We run PBE calculations in CP2K on 6 crystals of space group P-3m1 that contain sulfur and collect their effective electron mass and band gap in the table below. The geometry comes from another method: we relax each crystal structure with PBE+D3(BJ) before computing anything else.

<table>
<tr><th>crystal</th><th>electron mass (mₑ)</th><th>band gap (eV)</th></tr>
<tr><td>TiSn2S6</td><td>0.97</td><td>0.393</td></tr>
<tr><td>Hf2TiS6</td><td>0.82</td><td>0.302</td></tr>
<tr><td>ZrHf2S6</td><td>0.59</td><td>0.753</td></tr>
<tr><td>Hf2SnS6</td><td>0.49</td><td>0.909</td></tr>
<tr><td>PtSn2S6</td><td>0.41</td><td>0.574</td></tr>
<tr><td>Sn3Se2S4</td><td>0.35</td><td>0.763</td></tr>
</table>

- Hf2SnS6 has the largest band gap in the table, 0.909 eV, and Hf2TiS6 has the smallest, 0.302 eV.
- The table shows a clear tendency. Crystals whose effective electron mass is larger mostly have a band gap that is smaller.
- One exception shows up with TiSn2S6 and Hf2TiS6: TiSn2S6 has the larger effective electron mass (0.97 mₑ against 0.82 mₑ), and still its band gap is larger, 0.393 eV against 0.302 eV.